**Computed Fermi velocity, lattice parameter a and formation energy of selected crystals of space group P-6m2**

For 10 crystals of space group P-6m2, the Fermi velocity, lattice parameter a and formation energy were calculated with the unnamed code at the r2SCAN+rVV10 level. The results are given in the table.

```
crystal  mean Fermi velocity (×10⁵ m/s)   a (Å)  formation energy (eV/atom)
MgSiN2                             1.67  3.2044                       0.386
ZnGeN2                             3.60  3.2254                       0.625
TaNbP2                             4.20  3.3155                      −1.079
CdSiN2                             4.09  3.3577                       0.960
Fe2SeS                             2.66  3.4076                      −0.039
Ni2SeS                             3.67  3.5141                      −0.341
Cu2SeS                             4.39  3.6416                      −0.145
ZrWSi2                             4.21  3.8904                      −0.212
ZrWGe2                             3.95  3.9266                       0.006
InCu2Sb                           10.35  4.1197                      −0.047
```

The extremes of the Fermi velocity are given by InCu2Sb with 10.35 ×10⁵ m/s at the upper end and by MgSiN2 with 1.67 ×10⁵ m/s at the lower end. A tendency is observed for the lattice parameter a to be larger where the Fermi velocity is higher. TaNbP2 goes against this: its Fermi velocity is higher than that of Ni2SeS (4.20 ×10⁵ m/s against 3.67 ×10⁵ m/s), yet its lattice parameter a is smaller (3.3155 Å against 3.5141 Å). An exception is likewise recorded for Cu2SeS relative to ZrWGe2. The higher Fermi velocity belongs to Cu2SeS, at 4.39 ×10⁵ m/s against 3.95 ×10⁵ m/s, yet a lattice parameter a of 3.6416 Å is obtained for Cu2SeS, which is smaller than the 3.9266 Å of ZrWGe2.